# Calculated mean nearest-neighbour distance and surface energy for films with (100) faces

Here you find 15 films with (100) faces, each with its mean nearest-neighbour distance and surface energy. These numbers come from MACE-MPA-0 calculations run in MACE.

<table>
<tr><th>crystal</th><th>crystal structure</th><th>film</th><th>mean nearest-neighbour distance (Å)</th><th>surface energy (J/m²)</th></tr>
<tr><td>TiVO4(100)</td><td>I-4m2</td><td>3.8 Å</td><td>1.83</td><td>0.5</td></tr>
<tr><td>Li2CN2(100)</td><td>I4/mmm</td><td>7.4 Å</td><td>1.54</td><td>0.5</td></tr>
<tr><td>MgSn(100)</td><td>Pmmn</td><td>10.6 Å</td><td>2.96</td><td>0.5</td></tr>
<tr><td>LaCuSO(100)</td><td>P4/nmm</td><td>4.0 Å</td><td>2.27</td><td>0.6</td></tr>
<tr><td>TiNbO4(100)</td><td>I-4m2</td><td>7.8 Å</td><td>1.91</td><td>0.7</td></tr>
<tr><td>Al2Ni(100)</td><td>C2/m</td><td>19.3 Å</td><td>2.50</td><td>1.1</td></tr>
<tr><td>NiPdGe(100)</td><td>Pmn2_1</td><td>5.8 Å</td><td>2.43</td><td>1.3</td></tr>
<tr><td>Co3Ag(100)</td><td>I4/mmm</td><td>3.7 Å</td><td>2.46</td><td>1.4</td></tr>
<tr><td>MnGaNi2(100)</td><td>I4/mmm</td><td>3.7 Å</td><td>2.48</td><td>1.7</td></tr>
<tr><td>TaWN2(100)</td><td>Imm2</td><td>7.3 Å</td><td>2.09</td><td>2.2</td></tr>
<tr><td>CrCoSi2(100)</td><td>P2_1</td><td>4.6 Å</td><td>2.25</td><td>2.3</td></tr>
<tr><td>Ta4NiRu(100)</td><td>I422</td><td>9.4 Å</td><td>2.58</td><td>2.5</td></tr>
<tr><td>FeNiB2(100)</td><td>Pmn2_1</td><td>6.1 Å</td><td>1.92</td><td>2.5</td></tr>
<tr><td>CoNiB2(100)</td><td>Pmn2_1</td><td>4.5 Å</td><td>1.94</td><td>2.5</td></tr>
<tr><td>Cr2AlB2(100)</td><td>Cmmm</td><td>4.4 Å</td><td>2.00</td><td>3.0</td></tr>
</table>

Looking at the mean nearest-neighbour distance column, the values range from 1.54 Å for Li2CN2(100) up to 2.96 Å for MgSn(100). There is no clear connection between the surface energy and the mean nearest-neighbour distance of these crystals.